Computed values of defect formation energy and outward shift of the neighbours: point defects in crystals that contain gallium

The table lists defect formation energy and outward shift of the neighbours for 13 point defects in crystals that contain gallium, calculated with PBE in VASP.

| crystal | crystal structure | defect | defect formation energy (eV) | mean outward shift of neighbours (Å) |
|---|---|---|---|---|
| Al2Ga3InP3N3 | P31m | N vacancy, cell of 35 atoms | 2.18 | 0.013 |
| AlGaSbP | R3m | Sb vacancy, cell of 27 atoms | 2.11 | -0.256 |
| GaInSb2 | P3m1 | In vacancy, cell of 35 atoms | 1.84 | -0.442 |
| Al2GaAs2P | Imm2 | Ga vacancy, cell of 29 atoms | 4.11 | -0.071 |
| Al2GaSb3 | P3m1 | Sb vacancy (next to 3 Al and 1 Ga), cell of 23 atoms | 3.10 | -0.133 |
| AlGa2As3 | P3m1 | Ga vacancy (site 1 of 2), cell of 23 atoms | 3.07 | -0.172 |
| GaIn2SbAs2 | P3m1 | In vacancy (next to 4 As), cell of 23 atoms | 2.76 | -0.296 |
| Ga3SbAs2 | P3m1 | Ga vacancy (site 2 of 6), cell of 35 atoms | 2.87 | -0.176 |
| GaInP2 | P-4m2 | Ga-on-P antisite, cell of 32 atoms | 2.16 | 0.049 |
| AlGaInSb3 | P3m1 | In-on-Al antisite, cell of 24 atoms | 0.10 | 0.114 |
| AlGaO3 | R32 | Ga vacancy, cell of 39 atoms | 8.34 | 0.150 |
| GaIn4Sb5 | I-4 | In-on-Sb antisite (next to 4 In), cell of 30 atoms | 1.41 | -0.015 |
| Ta6GaPb | Pm-3 | Ga vacancy, cell of 31 atoms | 4.01 | 0.114 |

The In-on-Al antisite in AlGaInSb3 has the lowest defect formation energy in the table, at 0.10 eV. The highest defect formation energy, 8.34 eV, is found for the Ga vacancy in AlGaO3. No clear relation between defect formation energy and outward shift of the neighbours is seen in this table. Splitting the table into the 6 crystals that contain indium and the rest gives a mean defect formation energy of 1.74 eV for the first group and 3.94 eV for the second.

The defects are neutral. Their energies refer to atoms exchanged with the pure elements.